Here we compare 7 crystals that contain carbon by their minimum direct gap and volume per atom. The values are not measured but calculated, with PBEsol in VASP 6.6.1. The mean atomic mass is not a result of the calculations. It follows directly from the chemical formula.

| crystal | structure | minimum direct gap (eV) | volume per atom (Å³) | mean atomic mass (u) |
|---|---|---|---|---|
| CaH2CClO3 | C2/m | 3.623 | 11.55 | 17.2 |
| Al4CO4 | Cmc2_1 | 3.899 | 12.48 | 20.4 |
| Si3CO8 | C2 | 5.837 | 11.75 | 18.7 |
| BaCO3 | R32 | 4.193 | 16.94 | 39.5 |
| YH3C3O6 | R3m | 3.802 | 9.32 | 17.2 |
| SiC | Iba2 | 1.796 | 9.94 | 20.0 |
| HfC | P3m1 | 0.679 | 15.37 | 95.3 |

The largest volume per atom in the table belongs to BaCO3, at 16.94 Å³, and the smallest to YH3C3O6, at 9.32 Å³. Crystals with a larger volume per atom mostly have a higher mean atomic mass as well. Compare CaH2CClO3 with SiC. The volume per atom of CaH2CClO3 is 11.55 Å³, that of SiC 9.94 Å³, and yet the mean atomic mass of CaH2CClO3 (17.2 u) is lower than that of SiC (20.0 u).